## Status of the electron affinity and minimum direct gap calculations for sheets that contain selenium

Below are the electron affinity and minimum direct gap for 8 sheets that contain selenium. I obtained every value from HSE06 calculations run in VASP. For the structures I used geometries previously relaxed with r2SCAN.

| crystal | electron affinity (eV) | minimum direct gap (eV) |
|---|---|---|
| GaSe | 3.40 | 3.000 |
| Mo2SeS3 | 4.11 | 2.054 |
| PtSe2 | 4.22 | 2.253 |
| Hf2Se3S | 4.77 | 1.531 |
| ZrSe2 | 4.90 | 1.936 |
| SnSe2 | 5.07 | 1.873 |
| HfSn2Se6 | 5.43 | 1.571 |
| TiSeS | 5.51 | 1.440 |

I find the largest minimum direct gap for GaSe, at 3.000 eV, and the smallest minimum direct gap for TiSeS, at 1.440 eV. Broadly, a crystal with a larger minimum direct gap has a smaller electron affinity in these results.

I note an exception in SnSe2 compared with Hf2Se3S: its minimum direct gap is larger (1.873 eV versus 1.531 eV), while its electron affinity is larger (5.07 eV versus 4.77 eV). The mean minimum direct gap differs between the two groups, at 1.675 eV for the 3 crystals that contain sulfur and 2.127 eV for all others.